**Films with (110) faces: mean nearest-neighbour distance and density of states near the Fermi level**

Here we consider 12 films with (110) faces and report their mean nearest-neighbour distance and density of states near the Fermi level, which were calculated at the PW91 level with SIESTA.

```
crystal         crystal structure                    film  mean nearest-neighbour distance (Å)  DOS within 0.2 eV of the Fermi level (states/eV per atom)
AgAu(110)                  P4/mmm                  12.3 Å                                 2.91                                                       0.30
ScAg(110)               CsCl type                   7.3 Å                                 2.90                                                       1.20
Au(110)                       bcc                  11.7 Å                                 2.86                                                       0.30
TiW4(110)                    C2/m                   8.4 Å                                 2.60                                                       0.85
ZrNi(110)                    Cmcm                  12.5 Å                                 2.60                                                       0.82
Al2Ni5Ru3(110)                  –  9 Å, Al at the surface                                 2.55                                                       1.05
Ni5Ru3W2(110)                   –   9 Å, W at the surface                                 2.53                                                       1.30
NiRu(110)                       –  9 Å, Ru at the surface                                 2.53                                                       1.65
Cu(110)                       fcc                  10.1 Å                                 2.52                                                       0.31
Fe2Ni5Ru3(110)                  –  9 Å, Fe at the surface                                 2.50                                                       1.28
Co2NiIr(110)                 Pmmm                   8.4 Å                                 2.49                                                       1.52
Ti2CN(110)                 P4/mmm                   8.5 Å                                 2.08                                                       0.27
```

Knowing the density of states near the Fermi level of a crystal in this set says little about its mean nearest-neighbour distance. In terms of mean nearest-neighbour distance, the table spans from Ti2CN(110), at 2.08 Å, up to AgAu(110), at 2.91 Å.